# Calculated Debye temperature, elastic constant C11, longitudinal speed of sound and band gap for crystals of space group P6_3/mmc

Using SIESTA with PBEsol, I calculated the Debye temperature, elastic constant C11, longitudinal speed of sound and band gap of 9 crystals of space group P6_3/mmc, as listed below. Measured band gaps are usually larger than those calculated with PBEsol.

```
crystal	elastic Debye temperature (K)	C11 (GPa)	longitudinal speed of sound (km/s)	band gap (eV)
Li3Bi	257.55	63.45	3.42	0.336
LiTaO2	551.69	483.24	5.87	1.899
CdWN2	398.00	474.49	5.25	0.000
Na3As	285.35	50.31	4.29	0.158
KTaO2	500.92	345.23	5.94	1.027
Sn	203.54	76.01	3.60	0.000
BaLiPdH3	273.92	83.29	3.77	1.248
ZnWN2	560.25	600.84	6.61	0.303
GaBiO3	323.95	173.79	5.13	1.351
```

The lowest elastic constant C11 belonged to Na3As (50.31 GPa) and the highest elastic constant C11 to ZnWN2 (600.84 GPa). Crystals with a higher elastic constant C11 mostly had a higher Debye temperature as well. Sn and Na3As did not fit this. The elastic constant C11 of Sn was higher (76.01 GPa against 50.31 GPa), but its Debye temperature was lower, 203.54 K against 285.35 K. Similar elastic constant C11 did not mean similar Debye temperature here: LiTaO2 and CdWN2 had 483.24 GPa and 474.49 GPa, but 551.69 K and 398.00 K.